## Crystals that contain phosphorus compared by elastic constant C44, volume per atom and elastic constant C33

Listed below are 16 crystals that contain phosphorus with their elastic constant C44, volume per atom and elastic constant C33, each worked out in CP2K with PBE+D3(BJ).

| crystal | structure | C44 (GPa) | volume per atom (Å³) | C33 (GPa) |
|---|---|---|---|---|
| B2PN | P-4m2 | 253.97 | 8.60 | 507.9 |
| BPO4 | I-4 | 77.43 | 10.49 | 174.8 |
| GaAlP2 | R3m | 44.78 | 20.31 | 169.4 |
| In2PN | P-4m2 | 41.32 | 20.50 | 114.7 |
| Al2GaInP4 | R3m | 37.58 | 21.58 | 160.6 |
| Al3As2P | I-4m2 | 56.86 | 21.99 | 116.0 |
| AlInP2 | R3m | 33.36 | 22.88 | 145.9 |
| Sn2P | I4_1/amd | 19.82 | 23.49 | 110.3 |
| GaInAsP | R3m | 31.39 | 24.46 | 133.2 |
| Ga2SbP | P-4m2 | 49.82 | 24.52 | 100.3 |
| InP | wurtzite | 25.11 | 25.79 | 127.3 |
| In3AsP2 | P3m1 | 25.19 | 26.74 | 113.1 |
| CdSnAsP | R3m | 16.23 | 27.26 | 89.4 |
| Cd2PCl | R3m | 4.58 | 27.87 | 38.3 |
| CdSnBiP | R3m | 3.91 | 31.25 | 65.2 |
| Rb4PBr | P-6m2 | 8.52 | 37.08 | 18.9 |

No crystal here goes above the elastic constant C33 of B2PN, which is 507.9 GPa, or below that of Rb4PBr, which is 18.9 GPa. On the whole, crystals with a higher elastic constant C33 have a smaller volume per atom, though not every pair follows this. Not every crystal fits, though. AlInP2 has a higher elastic constant C33 than In2PN (145.9 GPa against 114.7 GPa), yet a larger volume per atom (22.88 Å³ against 20.50 Å³). InP and Sn2P also go against the trend: InP has the higher elastic constant C33 (127.3 GPa against 110.3 GPa), yet its volume per atom of 25.79 Å³ is larger than the 23.49 Å³ of Sn2P.